For 16 crystals of space group Imma, the table gives the densities. These are calculated values, obtained with PBE in VASP 6.6.1. The mean atomic mass column is derived from the formula and is not a computed property.

```
crystal    mean atomic mass (u)  density (g/cm³)
WMo                      139.90            14.54
AgAu                     152.42            14.20
TiW                      115.85            11.79
W2Si3Ge                   87.43            10.29
BaPbO3                    78.51             7.88
ScCoRh                    68.93             7.63
NbVC2                     41.97             6.82
ZrVZn                     69.18             6.81
Y2ZrHfO7                  50.87             6.37
AlInCdO4                  45.46             6.00
CsTeSeO6                  48.39             5.38
ZrSnSe4                   87.64             5.25
MgZnGeO4                  32.33             5.07
CaZrO3                    35.86             4.46
KTeSeO6                   37.96             4.34
Li2NiP2O7                 20.54             2.76
```

There is a general tendency for a higher density to go with a higher mean atomic mass. Do not expect it to hold for every pair. A case that breaks the pattern is NbVC2. Its density of 6.82 g/cm³ is higher than the 5.25 g/cm³ of ZrSnSe4, and yet its mean atomic mass, at 41.97 u, is lower than the 87.64 u of ZrSnSe4.

The volume per atom of ZrSnSe4 is 27.7 Å³, that of NbVC2 only 10.2 Å³. This is why ZrSnSe4 ends up less dense although its atoms are heavier, since density is mass per atom over volume per atom. Of all entries, WMo has the highest density (14.54 g/cm³) and Li2NiP2O7 has the lowest density (2.76 g/cm³).